### Crystals that contain palladium: net spin moments per atom

Calculated values of the net spin moments per atom for 9 crystals that contain palladium are collected in the table. The calculations used LAK in VASP. The crystal structures were relaxed beforehand with PBEsol, a different method from the one used for these values. Unlike the other columns, the mean atomic mass is not calculated but taken from the formula.

```
crystal            mean atomic mass (u)  net moment per atom (μB)
Mn2NiPd (I4/mmm)                   68.7                       2.3
MnPd (CsCl type)                   80.7                       2.2
MnFeNiPd (Pmmm)                    69.0                       2.0
Fe2NiPd (P4/mmm)                   69.2                       1.7
FeNi2Pd (Pmm2)                     69.9                       1.3
InFeAgPd (F-43m)                   96.2                       0.8
CoPdGe (P4/nmm)                    79.3                       0.3
CePd2Si2 (I4/mmm)                  81.8                       0.2
CoPd4PtSi3 (Pm)                    84.9                       0.2
```

Although MnPd and CePd2Si2 match closely in mean atomic mass, at 80.7 u and 81.8 u, their net spin moment per atom is clearly different, 2.2 μB against 0.2 μB. In most cases, a crystal with a higher mean atomic mass has a smaller net spin moment per atom. Compare MnPd with Fe2NiPd. The mean atomic mass of MnPd is higher (80.7 u against 69.2 u), while its net spin moment per atom is larger (2.2 μB against 1.7 μB). For the 3 crystals that contain manganese, the net spin moment per atom averages 2.2 μB. The other crystals average 0.8 μB.